## Calculated minimum optical phonon frequency and volume per atom for crystals of space group R3m

Listed here are 21 crystals of space group R3m together with their minimum optical phonon frequency and volume per atom. The values come from PBE calculations run in the unnamed code.

```
crystal      min. optical phonon at Γ (cm⁻¹)  volume per atom (Å³)
Si2GeN4                                213.7                 9.014
TiTa2NbC4                               97.6                10.985
GaInCuO4                                90.0                12.027
TaVSiC                                 137.4                12.952
GaInCdO4                                64.9                13.241
Cu3AgPt                                 47.8                14.039
TaNbSiC                                136.3                14.225
NaCNO                                  108.8                14.949
In2PN                                   61.4                21.001
Mg2Sn2As3                               28.2                23.991
HgSiSnO                                -47.5                24.006
AlGa2In2As5                             35.4                25.971
AlIn4Sb3N2                              22.0                26.255
AlInAs2                                 55.5                26.379
ZnCdTeSe                                39.0                29.591
AlIn4Sb3P2                              27.0                31.061
Al3InSb4                                32.9                31.635
Ge2SnPb                                 34.9                31.733
AlIn4Sb3As2                             25.9                32.422
ZnPb3Se3S                               11.8                32.619
ZnPbTeSe                                25.4                34.906
```

Of all entries, HgSiSnO shows the lowest minimum optical phonon frequency, -47.5 cm⁻¹, while Si2GeN4 shows the highest, 213.7 cm⁻¹. On the whole, the volume per atom and the minimum optical phonon frequency move in opposite directions: a larger volume per atom mostly goes with a lower minimum optical phonon frequency.

Compare Ge2SnPb with HgSiSnO: the volume per atom is 31.733 Å³ for Ge2SnPb and 24.006 Å³ for HgSiSnO, so Ge2SnPb has the larger volume per atom. Its minimum optical phonon frequency, however, is higher, 34.9 cm⁻¹ against -47.5 cm⁻¹. The minimum optical phonon frequency changes direction along the group series AlIn4Sb3N2 22.0 cm⁻¹, AlIn4Sb3P2 27.0 cm⁻¹, AlIn4Sb3As2 25.9 cm⁻¹.

The densities here are likely slightly too low, since PBE usually gives volumes slightly larger than measured. A negative entry among these phonon frequencies marks an imaginary frequency. Where one appears, the structure is not stable in the form shown.